**The mean nearest-neighbour distance and surface energy of films that contain nickel**

For 15 films that contain nickel, we calculated the mean nearest-neighbour distance and surface energy with PET-OMAD-S, using UPET 0.3.1, and gathered the results in the table.

\begin{tabular}{lrrrr}
\hline
crystal & crystal structure & film & mean nearest-neighbour distance (Å) & surface energy (J/m²) \\
\hline
NiAgSn2(10-10) & P-3m1 & 7.2 Å & 2.5666 & 0.88 \\
HfNi(010) & Cmcm & 4.9 Å & 2.5497 & 1.56 \\
YNi(010) & Pnma & 8.1 Å & 2.5474 & 1.31 \\
Ni3Mo(100) & Pmmn & 8.4 Å & 2.4539 & 2.46 \\
TlNi2Se2(101) & I4/mmm & 11.0 Å & 2.4399 & 0.42 \\
ZrNiSi2(100) & Pmn2\_1 & 7.7 Å & 2.4109 & 1.61 \\
HfNiSi4(11-20) & R-3m & 5.5 Å & 2.3460 & 1.65 \\
Ni3Pd2PtSi3(010) & Amm2 & 21.3 Å & 2.3375 & 1.95 \\
NiGe(010) & Pnma & 5.2 Å & 2.3205 & 1.65 \\
NiAs(11-20) & NiAs type & 3.6 Å & 2.3012 & 0.80 \\
CoNiSi4(100) & C2/m & 18.7 Å & 2.2848 & 1.49 \\
CoNiSi2(010) & Pmc2\_1 & 17.5 Å & 2.2427 & 3.29 \\
Rb2NiF6(110) & Fm-3m & 8.9 Å & 2.0334 & 0.17 \\
FeNiB2(010) & Pmn2\_1 & 5.2 Å & 1.9038 & 2.67 \\
NiO(101) & P4\_2/mmc & 7.3 Å & 1.8200 & 1.18 \\
\hline
\end{tabular}

No crystal in the table exceeds the surface energy of CoNiSi2(010), at 3.29 J/m², and none falls below that of Rb2NiF6(110), at 0.17 J/m². Knowing the surface energy of a crystal here tells you little about its mean nearest-neighbour distance.